# Table of volume per atom, maximum zone-centre phonon frequency without LO shift, minimum optical phonon frequency and formation energy for crystals that contain scandium

Each row of the table is one of 14 crystals that contain scandium. The columns give the volume per atom, maximum zone-centre phonon frequency without LO shift, minimum optical phonon frequency and formation energy. All entries were obtained with PET-OMAD-S in UPET.

```
crystal     structure  volume per atom (Å³)  max. phonon at Γ, no LO shift (cm⁻¹)  min. optical phonon at Γ (cm⁻¹)  formation energy (eV/atom)
ScAl2N3         I-4m2                11.645                                735.89                              210                       -1.49
ScAlN2           P3m1                12.255                                665.83                              199                       -1.55
ScVSi2         Pmn2_1                14.992                                437.46                              164                       -0.66
Y2Sc3N5          C2/m                12.436                                609.85                              156                       -1.96
ScPd3      Cu3Au type                15.364                                211.46                              138                       -0.86
ScAlInN3         P3m1                10.658                                663.66                              133                       -1.01
YSc2InN4          R3m                12.258                                622.96                              102                       -1.44
Sc2ZnPt       Heusler                17.430                                244.57                               74                       -0.85
Sc4In3N7          R3m                11.744                                631.52                               66                       -1.11
Lu2ScZn9        P-3m1                17.139                                217.16                               43                       -0.20
ScRh6C2S2          Pm                13.098                                703.11                               19                       -0.23
ScInSnC2        P-4m2                20.194                                462.59                              -43                        0.80
ScTaCdAs         Pmmn                19.964                                282.46                              -63                       -0.22
ScPb2AsS6       Fm-3m                21.966                                388.73                             -157                       -0.39
```

In most pairs of crystals, the one with the higher formation energy has the lower minimum optical phonon frequency. ScVSi2 does not fit this pattern when set beside YSc2InN4. Its formation energy is higher, -0.66 eV/atom against -1.44 eV/atom. Its minimum optical phonon frequency is higher, 164 cm⁻¹ against 102 cm⁻¹. Split the table into the 6 crystals that contain nitrogen and the others. The mean formation energy is -1.43 eV/atom in the first group. It is -0.33 eV/atom in the second. ScInSnC2 has the highest formation energy of the table, 0.80 eV/atom. Y2Sc3N5 has the lowest, -1.96 eV/atom. Negative entries in the phonon table stand for imaginary frequencies. An imaginary frequency means that the structure is not stable in this form.